Calculated bulk modulus, formation energy and Young's modulus of crystals of space group R3m

Every value in the table below is a calculated one: SIESTA 5.4.2 was used with PBEsol+D3 to obtain the bulk modulus, formation energy and Young's modulus of 11 crystals of space group R3m.

| crystal | bulk modulus (GPa) | formation energy (eV/atom) | Young's modulus (GPa) |
|---|---|---|---|
| MgGaInO4 | 154.2 | -2.1643 | 153.0 |
| Mg2Zn3O5 | 140.6 | -2.0234 | 101.4 |
| MgGaInSe4 | 50.3 | -0.6875 | 29.8 |
| Al2TeSe | 32.2 | -0.4659 | 46.0 |
| Ga2TeSe | 34.3 | -0.4241 | 47.8 |
| InBiTeSe2 | 54.2 | -0.3813 | 53.4 |
| BiSbSe3 | 52.2 | -0.3497 | 77.1 |
| ZnSnSe2 | 39.1 | -0.3443 | 42.1 |
| AgBiPCl | 64.5 | -0.2595 | 47.1 |
| AlTlAsP | 64.8 | -0.1151 | 79.6 |
| SiSnC2 | 167.1 | 0.4416 | 289.7 |

Of all the crystals in the table, SiSnC2 has the highest Young's modulus, at 289.7 GPa, and MgGaInSe4 the lowest Young's modulus, at 29.8 GPa. As a rule, though not without exceptions, the crystals whose bulk modulus is higher also have a higher Young's modulus. Not every pair follows this pattern. Compare MgGaInSe4 and Al2TeSe: MgGaInSe4 has the higher bulk modulus, 50.3 GPa to 32.2 GPa, and still its Young's modulus, 29.8 GPa, is lower than the 46.0 GPa of Al2TeSe. AgBiPCl and BiSbSe3 likewise do not follow this pattern. With 64.5 GPa, AgBiPCl has a higher bulk modulus than BiSbSe3, which has 52.2 GPa, but the Young's modulus of AgBiPCl (47.1 GPa) is lower than that of BiSbSe3 (77.1 GPa). It helps to split the table in two. Of the crystals, 6 contain selenium, and their mean Young's modulus is 49.4 GPa, whereas the other crystals have a mean of 134.2 GPa.